# Crystals that contain phosphorus compared by band gaps

Using PBEsol as implemented in SIESTA 5.4.2, we obtain the band gaps of 8 crystals that contain phosphorus, shown in the table. Before these calculations, the crystal structures are relaxed with r2SCAN. Only the mean atomic mass derives from the formula itself, not from the calculations. Band gaps calculated with PBEsol are usually smaller than measured ones.

| crystal | mean atomic mass (u) | band gap (eV) |
|---|---|---|
| NaP3H2O9 (P-1) | 17.46 | 5.58 |
| CaAlPO (P6_3mc) | 28.51 | 2.24 |
| Ga3B2P5 (R3m) | 38.57 | 0.53 |
| Al8As5P3 (P2) | 42.71 | 1.30 |
| Ga5As2P2N (R3m) | 57.44 | 0.00 |
| Cd2GeSnAsP3 (Pc) | 73.00 | 0.00 |
| Cd2GeSnAsP3 (Cm) | 73.00 | 0.00 |
| BaCd2AsP (P4mm) | 93.61 | 0.35 |

Separating the 5 crystals that contain arsenic from the rest gives mean values of band gap of 0.33 eV and 2.78 eV, respectively. The mean atomic mass mostly decreases as the band gap increases: a larger band gap usually comes with a lower mean atomic mass. Compared with Ga5As2P2N, BaCd2AsP has a larger band gap (0.35 eV against 0.00 eV) but a higher mean atomic mass (93.61 u against 57.44 u), contrary to the trend.